Net spin moment per atom and work function across films with (001) faces

What we had here were 9 films with (001) faces, and for each of them we calculated the net spin moment per atom and work function with PBEsol, using SIESTA 5.4.2. The structures we used had already been relaxed with PBE, a different method from the one used here.

\begin{tabular}{lrrrr}
\hline
crystal & crystal structure & film & net moment per atom (μB) & work function (eV) \\
\hline
Ti3Al2Cu(001) & P2/m & 6.8 Å & 0.001 & 4.218 \\
AlCo2Cu2(001) & I4/mmm & 21.9 Å & 0.300 & 4.420 \\
Ni3Pd2(001) & C2/m & 5.5 Å & 0.597 & 4.517 \\
MnCu5(001) & P2/m & 12.7 Å & 0.629 & 4.755 \\
Ni(001) & fcc & 7.0 Å & 0.694 & 4.819 \\
MnSi(001) & P2\_13 & 9.0 Å & 0.776 & 4.178 \\
MnGe(001) & P2\_13 & 4.8 Å & 1.436 & 4.592 \\
MnO(001) & – & 11 Å, Mn at the surface & 2.424 & 3.012 \\
Fe(001) & fcc & 7.0 Å & 2.614 & 4.520 \\
\hline
\end{tabular}

The work functions and net spin moments per atom in the table did not line up in any clear way.